## Bulk modulus, elastic constant C44 and Debye temperature in a set of crystals that contain scandium

This table presents the bulk modulus, elastic constant C44 and Debye temperature of 12 crystals that contain scandium. The values were computed with SevenNet-0+D3(BJ) using SevenNet. Unlike the other columns, the mean atomic mass is determined by the formula alone and was not calculated.

```
crystal        structure  bulk modulus (GPa)  C44 (GPa)  elastic Debye temperature (K)  mean atomic mass (u)
YScAlN3             P3m1                 219        115                         651.31                  33.8
ScAlO3               R3c                 192        101                         760.07                  24.0
Sc3AlO6               R3                 189         92                         699.78                  25.8
ScTaSi2O8          I-4m2                 221         90                         645.56                  34.2
YSc3Al4In4N12       P3m1                 179         86                         538.25                  40.0
ScGa6InN8           R-3m                 205         86                         532.42                  43.1
Sc2AsPO8           I-4m2                 155         69                         610.11                  27.0
ScNbAs2            P-6m2                 115         65                         281.51                  71.9
Sc2CdO4           spinel                 140         64                         457.24                  38.0
ScGa2BiO6             R3                 143         57                         437.09                  48.9
ScGaCu2O4          P-3m1                 138         13                         383.16                  38.2
Sc2Sb2Te5Se          R3m                  42         11                         162.62                 105.0
```

As a rule, those crystals whose bulk modulus is higher also have an elastic constant C44 that is higher. Not every crystal fits. ScTaSi2O8 has a higher bulk modulus than ScAlO3 (221 GPa against 192 GPa), but a lower elastic constant C44 (90 GPa against 101 GPa). Sc2CdO4 and ScGaCu2O4 have nearly the same bulk modulus, 140 GPa and 138 GPa, yet their elastic constants C44 differ clearly, at 64 GPa and 13 GPa. Averaged over the 3 crystals that contain nitrogen, the bulk modulus is 201 GPa. For the remaining crystals the average is 148 GPa. Not every crystal considered here is necessarily one that can be made, because calculations of this kind do not show this, and some exist only on paper.